The table below lists the minimum direct gap and effective electron mass of 12 crystals of two elements, calculated with PBE+D3(BJ) in VASP 6.6.1.

| crystal | structure | minimum direct gap (eV) | electron mass (mₑ) |
|---|---|---|---|
| BrF3 | Cmc2_1 | 2.279 | 1.475 |
| TeF4 | P2_12_12_1 | 3.926 | 1.267 |
| YBr3 | C2/m | 3.638 | 0.975 |
| SeBr4 | P2_12_12_1 | 1.475 | 0.771 |
| CaF2 | fluorite | 7.487 | 0.552 |
| SiO2 | Pna2_1 | 5.783 | 0.530 |
| SiO2 | P6_222 | 5.785 | 0.523 |
| BaTe | rock salt | 1.920 | 0.368 |
| P2S3 | Pnma | 0.848 | 0.352 |
| WSe3 | P4/ncc | 0.396 | 0.326 |
| TeSe11 | C2 | 0.371 | 0.085 |
| InSe | P6_3/mmc | 0.360 | 0.070 |

As a tendency, a larger minimum direct gap went with a larger effective electron mass in this table. The trend did not hold for CaF2 and BrF3: CaF2 had the larger minimum direct gap (7.487 eV, against 2.279 eV for BrF3), but its effective electron mass, 0.552 mₑ, was smaller than that of BrF3, 1.475 mₑ. Averaged over the 3 crystals that contain fluorine, the effective electron mass was 1.098 mₑ. For the remaining crystals the mean was 0.444 mₑ.